### A table of films with (10-10) faces with their work function and density of states near the Fermi level

For 11 films with (10-10) faces, the work function and density of states near the Fermi level were calculated with PBEsol, using VASP 6.6.1, and are collected in the table that follows.

| crystal | crystal structure | film | work function (eV) | DOS within 0.2 eV of the Fermi level (states/eV per atom) |
|---|---|---|---|---|
| AuS(10-10) | – | 10 Å, S at the surface | 5.638 | 0.702 |
| Os(10-10) | hcp | 7.1 Å | 5.309 | 1.192 |
| Ag(10-10) | hcp | 7.4 Å | 4.508 | 0.295 |
| AlAg(10-10) | R-3m | 4.2 Å | 4.473 | 0.405 |
| TaN(10-10) | P-62m | 12.0 Å | 4.444 | 0.343 |
| AlIn2P3(10-10) | P-3m1 | 6.5 Å | 4.254 | 0.117 |
| Ba2TiMnSe6(10-10) | – | 12 Å, Se at the surface | 4.077 | 0.306 |
| ScTe(10-10) | NiAs type | 14.0 Å | 3.770 | 0.748 |
| TiC(10-10) | P6_3/mmc | 6.2 Å | 3.735 | 0.162 |
| ZrTi2(10-10) | P6/mmm | 8.1 Å | 3.581 | 1.728 |
| Sr(10-10) | – | 7 Å, Sr at the surface | 2.574 | 1.401 |

For these crystals, knowing the work function tells us little about the density of states near the Fermi level.